For 10 crystals of space group P6_3mc, the density, band gap and mean nearest-neighbour distance come from calculations with r2SCAN in VASP 6.6.1. The table collects them. Unlike the other columns, the mean atomic mass was not calculated. It is taken from the formula.

| crystal | density (g/cm³) | mean atomic mass (u) | band gap (eV) | mean nearest-neighbour distance (Å) |
|---|---|---|---|---|
| HfC | 10.2 | 95.3 | 1.078 | 2.1517 |
| NbTlC2 | 8.2 | 80.3 | 0.427 | 2.0801 |
| SiGe3 | 4.6 | 61.5 | 0.446 | 2.4213 |
| NbInC2 | 6.2 | 57.9 | 0.606 | 2.0575 |
| Ge3C | 5.6 | 57.5 | 0.000 | 2.1296 |
| LiYGe | 4.7 | 56.2 | 0.000 | 2.7163 |
| NbGaC2 | 5.7 | 46.7 | 0.398 | 2.0199 |
| LiScGe | 4.0 | 41.5 | 0.000 | 2.6067 |
| NbSiC2 | 4.9 | 36.3 | 0.000 | 1.9593 |
| Ti3NbO8 | 4.3 | 30.4 | 0.000 | 1.9563 |

The series NbGaC2 0.398 eV, NbInC2 0.606 eV, NbTlC2 0.427 eV replaces one element by the next one down its group. The band gap neither rises nor falls all the way. The band gap and the mean atomic mass tend to rise together. A larger band gap usually comes with a higher mean atomic mass. NbInC2 and NbTlC2 break the tendency. With 0.606 eV, NbInC2 has a larger band gap than NbTlC2, which has 0.427 eV. Yet the mean atomic mass of NbInC2, 57.9 u, is lower than that of NbTlC2, 80.3 u.